Electron affinity, ionisation energy and minimum direct gap of films that contain cadmium

The following values of electron affinity, ionisation energy and minimum direct gap were obtained by calculation for 14 films that contain cadmium. All calculations used r2SCAN as implemented in VASP 6.6.1. Before these calculations, the structures were relaxed with PBEsol, which is not the method used here.

```
crystal            crystal structure                    film  electron affinity (eV)  ionisation energy (eV)  minimum direct gap (eV)
CdAs(010)                       Pbca                   7.8 Å                     3.8                    4.71                     0.94
HgCdTe2(11-20)                   R3m                   9.2 Å                     4.0                    5.28                     1.29
MgCd3S4(010)                  P2_1/m                   7.6 Å                     4.4                    5.36                     0.95
CdTe(110)                zinc blende                   4.6 Å                     3.2                    5.56                     2.40
MgZn2Cd2Te5(010)                Imm2                   4.5 Å                     3.1                    5.64                     2.51
MgCd3Te2S2(11-20)                R3m                  10.8 Å                     3.9                    5.67                     1.75
Cd2HgSe2S(100)                  Imm2                   6.4 Å                     4.3                    5.76                     1.51
MgCdTe2(110)                   I-42d                  11.4 Å                     3.4                    5.83                     2.43
Cd2PI(11-20)                     R3m                   4.3 Å                     3.2                    5.84                     2.88
Cd5SeS4(11-20)                   R3m                   8.3 Å                     4.1                    6.19                     2.05
Zn3CdHgS5(11-20)                 R3m                   3.9 Å                     3.7                    6.19                     2.50
MgCdSe2(110)                   I-42d                  10.6 Å                     3.8                    6.29                     2.48
Rb2CdCl4(100)                 I4/mmm                  10.4 Å                     2.6                    6.53                     4.31
Cd2As2O7(110)                      –  11 Å, O at the surface                     5.0                    7.61                     2.82
```

The ionisation energy ranges from 4.71 eV for CdAs(010) to 7.61 eV for Cd2As2O7(110). In general, the minimum direct gap is larger where the ionisation energy is higher.

An exception is found in Cd5SeS4(11-20) and MgZn2Cd2Te5(010): the ionisation energy of Cd5SeS4(11-20) is higher (6.19 eV against 5.64 eV), but its minimum direct gap of 2.05 eV is smaller than the 2.51 eV of MgZn2Cd2Te5(010). A nearly equal ionisation energy (5.76 eV for Cd2HgSe2S(100), 5.84 eV for Cd2PI(11-20)) does not bring an equal minimum direct gap here: the values are 1.51 eV and 2.88 eV.